# Calculated volume per atom, bulk modulus and density for a set of crystals of two elements

For 11 crystals of two elements, volume per atom, bulk modulus and density were calculated with LDA in the unnamed code and are tabulated below.

| crystal | structure | volume per atom (Å³) | bulk modulus (GPa) | density (g/cm³) |
|---|---|---|---|---|
| NbIr | P4/mmm | 15.3 | 294 | 15.46 |
| TaN | P6/mmm | 11.1 | 314 | 14.54 |
| HfRu | CsCl type | 16.1 | 226 | 14.41 |
| TaAs | I4_1md | 16.7 | 198 | 12.73 |
| CuPd | CsCl type | 12.6 | 207 | 11.22 |
| HfO2 | fluorite | 10.4 | 283 | 11.18 |
| CoSn2 | I4/mcm | 17.3 | 128 | 9.48 |
| CoSn | P6/mmm | 15.9 | 158 | 9.26 |
| LaTe | rock salt | 31.9 | 66 | 6.93 |
| ZrSi2 | Cmcm | 16.0 | 138 | 5.09 |
| SiSe2 | Ibam | 25.9 | 13 | 3.97 |

Bulk modulus and density tend to increase together across the table. The trend does not hold for HfO2 and TaAs: with a higher bulk modulus (283 GPa against 198 GPa), HfO2 has a lower density (11.18 g/cm³ against 12.73 g/cm³). The bulk modulus ranges from 13 GPa for SiSe2 to 314 GPa for TaN.